**Substitution energy and maximum gap near the Fermi level of magnesium-doped crystals**

We run r2SCAN calculations in VASP on 10 magnesium-doped crystals and collect their substitution energy and maximum gap near the Fermi level in the table below.

```
crystal     crystal structure                      defect  substitution energy (eV)  max. gap near the Fermi level (eV)
Cu2O                    Pn-3m  Mg-doped, cell of 24 atoms                    -1.280                               0.717
TlCl                rock salt  Mg-doped, cell of 32 atoms                    -0.456                               2.669
ScAl2In3N6               P31m  Mg-doped, cell of 36 atoms                    -0.147                               1.954
NaNO3                    R-3c  Mg-doped, cell of 40 atoms                    -0.057                               3.483
Na2Ge3P3                 C2/m  Mg-doped, cell of 32 atoms                     1.473                               1.004
Li6BrClO2              P4/mmm  Mg-doped, cell of 30 atoms                     2.557                               3.570
Al2GaInN4                  Cm  Mg-doped, cell of 32 atoms                     3.048                               2.274
AlN                  wurtzite  Mg-doped, cell of 36 atoms                     3.654                               4.609
YScIn2N4                 R-3m  Mg-doped, cell of 32 atoms                     3.658                               2.356
SiC                    P6_3mc  Mg-doped, cell of 48 atoms                     4.162                               0.797
```

Maximum gap near the Fermi level goes up and down with no clear relation to substitution energy in these crystals. Mg-doped AlN and Mg-doped YScIn2N4 have almost the same substitution energy, 3.654 eV and 3.658 eV, but their maximum gap near the Fermi level differs clearly: 4.609 eV against 2.356 eV. If we scan the maximum gap near the Fermi level column, Mg-doped AlN comes out on top and Mg-doped Cu2O ends up at the bottom. All defects here carry no charge. Their energies refer to atoms exchanged with the pure elements.